# Calculated Debye temperature, elastic constant C12 and minimum direct gap of crystals of two elements

In this example we look at 6 crystals of two elements. For each of them the table gives the Debye temperature, elastic constant C12 and minimum direct gap, all calculated with r2SCAN+SOC using the unnamed plane-wave code.

```
crystal  structure  elastic Debye temperature (K)  C12 (GPa)  minimum direct gap (eV)
CdS       wurtzite                         216.37       51.9                      1.6
WO3      ReO3 type                         613.25       50.8                      1.8
CdSe      wurtzite                         179.98       44.0                      1.0
CdTe      wurtzite                         158.14       32.9                      0.9
SnS      rock salt                         291.52       16.3                      0.2
SnSe     rock salt                         253.03       12.1                      0.2
```

Reading down the column, we find that the elastic constant C12 is highest for CdS, at 51.9 GPa, and lowest for SnSe, at 12.1 GPa. There is a clear trend between the minimum direct gap and the elastic constant C12. On the whole, the crystals with a larger minimum direct gap also show a higher elastic constant C12. An exception can be found in WO3 and CdS. With 1.8 eV, WO3 has a larger minimum direct gap than CdS with 1.6 eV, yet its elastic constant C12 (50.8 GPa) is lower than the elastic constant C12 of CdS (51.9 GPa). A clean comparison is possible when only one element changes, moving down a group of the periodic table. In the series CdS 51.9 GPa, CdSe 44.0 GPa, CdTe 32.9 GPa, the elastic constant C12 falls at every step. Among the crystals listed, 3 contain cadmium. Their elastic constant C12 averages 42.9 GPa, compared with 26.4 GPa for the others.